Band gaps calculated for crystals that contain zinc

Quantum ESPRESSO 7.5 calculations at the PW91 level were carried out for 8 crystals that contain zinc, and the resulting band gaps are tabulated below. The calculations were performed on structures previously relaxed at the PBEsol level. Mean atomic masses are obtained from the formulas alone and were not calculated.

```json
[
  {"crystal": "CaZn2SbAs", "structure": "P3m1", "band gap (eV)": 0.0, "mean atomic mass (u)": 74},
  {"crystal": "MgZnSe2", "structure": "P3m1", "band gap (eV)": 1.7, "mean atomic mass (u)": 62},
  {"crystal": "Zn3CdS4", "structure": "P3m1", "band gap (eV)": 1.6, "mean atomic mass (u)": 55},
  {"crystal": "ZnIn2O4", "structure": "spinel", "band gap (eV)": 1.4, "mean atomic mass (u)": 51},
  {"crystal": "MgZn2S3", "structure": "P3m1", "band gap (eV)": 2.4, "mean atomic mass (u)": 42},
  {"crystal": "TiZn2SnO6", "structure": "R3", "band gap (eV)": 2.7, "mean atomic mass (u)": 39},
  {"crystal": "ZnGa2O4", "structure": "spinel", "band gap (eV)": 2.6, "mean atomic mass (u)": 38},
  {"crystal": "ZnAl2O4", "structure": "spinel", "band gap (eV)": 4.1, "mean atomic mass (u)": 26}
]
```

Crystals with a higher mean atomic mass tend to have a smaller band gap. Against this trend, the band gap of MgZnSe2 (1.7 eV) is larger than that of ZnIn2O4 (1.4 eV), even though the mean atomic mass of MgZnSe2 (62 u) is higher than that of ZnIn2O4 (51 u).

When the 4 crystals that contain oxygen are taken separately, their mean band gap is 2.7 eV, against 1.4 eV for all others. Of all entries, the band gap is largest for ZnAl2O4 (4.1 eV) and smallest for CaZn2SbAs (0.0 eV).